Crystals that contain sulfur: calculated density and volume per atom

We calculate the density and volume per atom of 8 crystals that contain sulfur with PBE+D3(BJ), using VASP 6.6.1, and collect the results in the table below. The mean atomic mass is not a result of the calculations. It follows directly from the formula.

```
crystal            mean atomic mass (u)  density (g/cm³)  volume per atom (Å³)
V2SbAsS6 (Cm)                        49              4.0                20.610
TiSn4S10 (P-3m1)                     56              4.3                21.711
Sn4SeS7 (P3m1)                       65              4.7                22.938
TaMoS4 (Pm)                          68              6.3                17.768
GaInSeS (P-6m2)                      74              4.8                25.304
TaMo3Se4S4 (P3m1)                    76              6.7                18.865
TiW3Se2S6 (P3m1)                     79              7.2                18.147
PtWTeS3 (P3m1)                      100              8.5                19.597
```

As the mean atomic mass rises, the density tends to rise too. Compare GaInSeS and TaMoS4: the mean atomic mass is 74 u for GaInSeS and 68 u for TaMoS4, while the density is 4.8 g/cm³ and 6.3 g/cm³. So GaInSeS has the higher mean atomic mass but a lower density.

The volume per atom decides the comparison here. It reaches 25.304 Å³ in GaInSeS but only 17.768 Å³ in TaMoS4, so GaInSeS ends up less dense even with its heavier atoms. The density is highest for PtWTeS3, at 8.5 g/cm³, and lowest for V2SbAsS6, at 4.0 g/cm³. Calculations like these leave open whether every crystal in the list can be made, and some of them exist only on paper.